# Volume per atom and density of crystals of space group P3m1

Listed here are 9 crystals of space group P3m1 with their volume per atom and density. The values come from calculations with PBE, run in CP2K. Mean atomic masses in the table come directly from the formulas, not from the calculations.

```
crystal     volume per atom (Å³)  mean atomic mass (u)  density (g/cm³)
SiSn5                      34.23                 103.6             5.03
AlTlAsP                    25.98                  84.3             5.39
In8P3N5                    19.81                  67.6             5.67
Si3Ge4Sn2C                 22.56                  62.4             4.59
Al3Sb2N                    22.93                  56.4             4.08
Ti4Ge2SnC3                 16.94                  49.1             4.82
Zn2CdO3                    13.90                  48.5             5.80
Ga8P3N5                    15.02                  45.0             4.98
Al8P3N5                    13.93                  23.7             2.82
```

The volume per atom and the mean atomic mass mostly rise together in this table. Against the trend, Al3Sb2N combines a larger volume per atom than In8P3N5 (22.93 Å³ versus 19.81 Å³) with a lower mean atomic mass (56.4 u versus 67.6 u).

Of the crystals listed, SiSn5 has the largest volume per atom, 34.23 Å³, and Zn2CdO3 the smallest, 13.90 Å³. Among the 3 crystals that contain tin, the volume per atom averages 24.58 Å³. The remaining crystals average 18.59 Å³. Volumes from PBE are usually slightly larger than measured ones, which makes the densities slightly too low.